**Point defects in crystals that contain phosphorus: outward shift of the neighbours and maximum shift of a host atom**

Let's look at 17 point defects in crystals that contain phosphorus. We use VASP 6.6.1 with PBEsol to calculate their outward shift of the neighbours and maximum shift of a host atom, and the table sums them up.

| crystal | crystal structure | defect | mean outward shift of neighbours (Å) | max. shift of a host atom (Å) |
|---|---|---|---|---|
| Al3As2P | P3m1 | As vacancy (site 1 of 2), cell of 53 atoms | -0.277 | 0.331 |
| Al3InAs3P | Amm2 | As vacancy (next to 3 Al and 1 In), cell of 31 atoms | -0.228 | 0.826 |
| Al2In3As3P2 | R3m | Al vacancy (site 2 of 2), cell of 29 atoms | -0.205 | 0.439 |
| Al3Ga2InP6 | Cm | Al vacancy (site 3 of 3), cell of 23 atoms | -0.172 | 0.479 |
| Ga3As2P | P3m1 | P vacancy, cell of 23 atoms | -0.172 | 0.643 |
| Al6As5P | Cm | Al vacancy (site 3 of 4), cell of 35 atoms | -0.152 | 0.305 |
| Al5GaAs3P3 | P3m1 | Al vacancy (site 2 of 5), cell of 47 atoms | -0.115 | 0.369 |
| Al4AsP3 | Cm | Al vacancy (site 2 of 4), cell of 31 atoms | -0.113 | 0.146 |
| AlGa3AsP3 | R3m | P vacancy (site 2 of 3), cell of 31 atoms | -0.112 | 0.311 |
| Fe3PO7 | R3m | O vacancy (2-fold site), cell of 32 atoms | -0.088 | 0.221 |
| In6As5P | Cm | P-on-As antisite (site 1 of 5), cell of 24 atoms | -0.059 | 0.076 |
| AlIn3SbP3 | R3m | P-on-Al antisite, cell of 32 atoms | -0.001 | 0.247 |
| Al2Ga2AsP3 | R3m | Al-on-Ga antisite (next to 4 P), cell of 32 atoms | 0.003 | 0.005 |
| Ga6Sb3AsP2 | Pm | Ga-on-P antisite (site 1 of 2), cell of 24 atoms | 0.022 | 0.100 |
| Ga2In2As3P | P3m1 | Ga-on-P antisite, cell of 32 atoms | 0.030 | 0.063 |
| GaBP2 | P3m1 | P-on-Ga antisite, cell of 36 atoms | 0.034 | 0.178 |
| RuP2 | Pnnm | P vacancy, cell of 23 atoms | 0.163 | 0.328 |

The table shows a clear tendency. Crystals whose outward shift of the neighbours is larger mostly have a maximum shift of a host atom that is smaller. Compare the P vacancy in RuP2 with the Al vacancy in Al4AsP3. With 0.163 Å against -0.113 Å, the P vacancy in RuP2 has the larger outward shift of the neighbours, yet its maximum shift of a host atom of 0.328 Å comes out larger than the 0.146 Å we find for the Al vacancy in Al4AsP3. We also see it for the P vacancy in Ga3As2P compared with the As vacancy in Al3As2P: the P vacancy in Ga3As2P has the larger outward shift of the neighbours, -0.172 Å to -0.277 Å, while its maximum shift of a host atom of 0.643 Å is larger than the 0.331 Å we get for the As vacancy in Al3As2P. The maximum shift of a host atom runs from 0.005 Å for the Al-on-Ga antisite in Al2Ga2AsP3 up to 0.826 Å for the As vacancy in Al3InAs3P.